Crystals of the CsCl type: Fermi velocity and density of states near the Fermi level

Using LDA in SIESTA, Fermi velocity and density of states near the Fermi level were calculated for 10 crystals of the CsCl type, and the table gives the results. All structures come from an earlier relaxation with PBE, a different method. Only the formula is needed for the mean atomic mass, so this column is not a calculated result.

\begin{tabular}{lrrr}
\hline
crystal & mean Fermi velocity (×10⁵ m/s) & DOS within 0.2 eV of the Fermi level (states/eV per atom) & mean atomic mass (u) \\
\hline
ZnCu & 13.00 & 0.2 & 64.46 \\
NaIn & 10.71 & 0.5 & 68.91 \\
InNi & 7.07 & 0.5 & 86.76 \\
GaNi & 6.61 & 0.5 & 64.21 \\
AlRh & 4.94 & 0.3 & 64.95 \\
GaRu & 4.71 & 0.9 & 85.40 \\
AlCo & 3.16 & 0.5 & 42.96 \\
CoMo & 2.65 & 2.0 & 77.44 \\
GaCo & 2.50 & 0.7 & 64.33 \\
NiPd & 2.42 & 1.7 & 82.56 \\
\hline
\end{tabular}

At the top of the range, ZnCu reaches a Fermi velocity of 13.00 ×10⁵ m/s. At the bottom stands NiPd with 2.42 ×10⁵ m/s. In most cases, the Fermi velocity is lower where the density of states near the Fermi level is higher.

Against the trend, the Fermi velocity of NaIn (10.71 ×10⁵ m/s) is higher than that of AlRh (4.94 ×10⁵ m/s), even though the density of states near the Fermi level of NaIn is higher, 0.5 states/eV per atom against 0.3 states/eV per atom. A mean Fermi velocity of 2.77 ×10⁵ m/s belongs to the 3 crystals that contain cobalt. For the remaining crystals it is 7.07 ×10⁵ m/s.